## Crystals of three elements: longitudinal speed of sound and elastic constant C44

For a first look at crystals of three elements, the table shows the longitudinal speed of sound and elastic constant C44 of 9 of them, as calculated with rigid-ion Morse in LAMMPS.

```
crystal,longitudinal speed of sound (km/s),C44 (GPa)
Cr3FeO6 (R3),8.61,126.16
ZnSiO3 (R3c),7.38,50.44
Mg3SiO5 (P4/nmm),8.79,92.78
SrMgO2 (P4/mmm),6.28,43.10
ZrNiO3 (R-3),6.66,54.33
ZnSnO3 (R32),6.14,74.49
Mg3ZnO4 (P4/mmm),8.35,109.28
GeSnO4 (F-43m),6.48,32.05
Sr3TiO5 (I4/mcm),4.88,43.75
```

The highest longitudinal speed of sound belongs to Mg3SiO5 (8.79 km/s), and the lowest to Sr3TiO5 (4.88 km/s). Crystals with a higher elastic constant C44 mostly have a higher longitudinal speed of sound as well. ZnSnO3 and ZnSiO3 go against this. With 74.49 GPa, ZnSnO3 has the higher elastic constant C44 (for ZnSiO3 it is 50.44 GPa), but the longitudinal speed of sound of ZnSnO3, 6.14 km/s, is lower than that of ZnSiO3, 7.38 km/s. Sr3TiO5 and GeSnO4 are another exception: Sr3TiO5 has the higher elastic constant C44 (43.75 GPa against 32.05 GPa), yet its longitudinal speed of sound is lower than that of GeSnO4 (4.88 km/s against 6.48 km/s).